Calculations with PBE in CP2K give the effective hole mass and band gap of the 10 crystals of space group C2/m shown in the table. The crystal structures were relaxed beforehand with PBEsol.

| crystal | hole mass (mₑ) | band gap (eV) |
|---|---|---|
| Y2Si2O7 | 2.580 | 5.0 |
| YGaO3 | 2.487 | 2.9 |
| Zr2TiSiO8 | 1.998 | 1.5 |
| Nb2O5 | 1.948 | 2.2 |
| GaBiO3 | 1.901 | 1.9 |
| WSn2O5 | 1.753 | 2.1 |
| NaLiY2Se4 | 0.513 | 1.7 |
| Sc2GaBiN4 | 0.499 | 1.1 |
| HfSiGe4N8 | 0.450 | 1.0 |
| Ru3OsAs8 | 0.308 | 0.5 |

- Band gap and effective hole mass tend to rise together, a larger band gap mostly going with a larger effective hole mass.
- The tendency does not hold for WSn2O5 and Zr2TiSiO8: the band gap of WSn2O5 is larger (2.1 eV against 1.5 eV), while its effective hole mass is smaller (1.753 mₑ against 1.998 mₑ).
- Y2Si2O7 has the largest band gap in the table, at 5.0 eV, and Ru3OsAs8 the smallest, at 0.5 eV.
- The 3 crystals that contain yttrium have a mean band gap of 3.2 eV, the others one of 1.5 eV.